## Silver interstitials: maximum shift of a host atom and defect formation energy

Calculations with PET-MAD-S 1.6 in UPET 0.3.1 gave the maximum shift of a host atom and defect formation energy of 6 silver interstitials, which are listed in the table.

\begin{tabular}{lrrrr}
\hline
crystal & crystal structure & defect & max. shift of a host atom (Å) & defect formation energy (eV) \\
\hline
Ag4Bi4Se7S & R3m & Ag interstitial, cell of 33 atoms & 2.16 & 0.8 \\
Ca3Ag3AsP2 & P-6 & Ag interstitial, cell of 28 atoms & 1.22 & 2.9 \\
AgBr & rock salt & Ag interstitial, cell of 33 atoms & 0.32 & 1.4 \\
K2Ag2TeSe & P4mm & Ag interstitial, cell of 25 atoms & 0.91 & 1.1 \\
GaAgSbCl & R3m & Ag interstitial, cell of 29 atoms & 1.91 & 0.8 \\
AgSnBi & R-3m & Ag interstitial, cell of 25 atoms & 2.12 & 0.3 \\
\hline
\end{tabular}

The maximum shift of a host atom was largest for the Ag interstitial in Ag4Bi4Se7S and smallest for the Ag interstitial in AgBr, with values of 2.16 Å and 0.32 Å. A higher defect formation energy tended to go with a smaller maximum shift of a host atom in this table. The Ag interstitial in Ag4Bi4Se7S and the Ag interstitial in AgSnBi did not fit this. The defect formation energy of the Ag interstitial in Ag4Bi4Se7S was higher (0.8 eV against 0.3 eV), but its maximum shift of a host atom, 2.16 Å, was larger than the 2.12 Å of the Ag interstitial in AgSnBi. Each defect was neutral, and its energy was referenced to the pure elements with which atoms were exchanged.